**Computed values for point defects in crystals that contain oxygen: defect formation energy, outward shift of the neighbours, gap between filled and empty levels and maximum shift of a host atom**

The table below lists the defect formation energy, outward shift of the neighbours, gap between filled and empty levels and maximum shift of a host atom of 14 point defects in crystals that contain oxygen, all calculated with PBEsol in VASP 6.6.1.

| crystal | crystal structure | defect | defect formation energy (eV) | mean outward shift of neighbours (Å) | gap between filled and empty levels (eV) | max. shift of a host atom (Å) |
|---|---|---|---|---|---|---|
| MgZnO2 | R-3m | Mg-on-Zn antisite, +2.4% biaxial strain in the (0001) plane, cell of 28 atoms | −2.86 | −0.02 | 2.504 | 0.0 |
| SiGeSn2O8 | C2/m | Si-on-Sn antisite, cell of 36 atoms | −2.64 | −0.19 | 1.250 | 0.2 |
| AlFeBi2O6 | R3 | Al-on-Bi antisite (site 2 of 2), cell of 40 atoms | −2.20 | −0.28 | 0.706 | 0.5 |
| Cd4SiGeO8 | P2/m | Si-on-Cd antisite (site 1 of 2), cell of 28 atoms | −0.20 | −0.22 | 0.000 | 0.5 |
| AgO | I4_1/a | O vacancy, cell of 31 atoms | 1.02 | −0.22 | 0.000 | 0.3 |
| GeSnO4 | Cmmm | O vacancy (next to 2 Ge and 1 Sn), cell of 23 atoms | 3.80 | −0.17 | 1.633 | 0.8 |
| GeSn3O8 | Pmmm | O vacancy (site 3 of 4), cell of 23 atoms | 4.11 | −0.06 | 0.673 | 0.3 |
| Li4GeO4 | Cmcm | Li vacancy (site 1 of 2), cell of 35 atoms | 4.32 | 0.10 | 0.000 | 1.2 |
| AlGaIn2O4 | P-3m1 | O vacancy (3-fold site), cell of 31 atoms | 5.14 | 0.10 | 0.000 | 0.4 |
| InCuO2 | P6_3/mmc | In vacancy, cell of 31 atoms | 6.07 | 0.20 | 0.000 | 0.3 |
| ScAl2BiO6 | R3 | Al vacancy (site 2 of 2), cell of 39 atoms | 9.75 | 0.15 | 0.000 | 0.3 |
| BaTi2PbO6 | P4mm | Ti vacancy, cell of 29 atoms | 12.62 | 0.24 | 0.532 | 1.3 |
| AlIn3O6 | R3 | Al vacancy, cell of 39 atoms | 12.71 | 0.21 | 0.000 | 0.2 |
| TiSi2O6 | C222 | Ti vacancy, cell of 35 atoms | 17.14 | −0.11 | 0.233 | 0.1 |

As a rule, though not without exceptions, the crystals whose outward shift of the neighbours is larger are also those whose defect formation energy is higher. Not every pair follows this rule. With −0.02 Å against −0.22 Å, the Mg-on-Zn antisite in MgZnO2 has a larger outward shift of the neighbours than the O vacancy in AgO, but its defect formation energy is lower: −2.86 eV compared with 1.02 eV. In this set, the Ti vacancy in TiSi2O6 stands at the top in defect formation energy, with 17.14 eV, and the Mg-on-Zn antisite in MgZnO2 at the bottom, with −2.86 eV. Defect energies here refer to neutral defects and to atoms exchanged with the pure elements.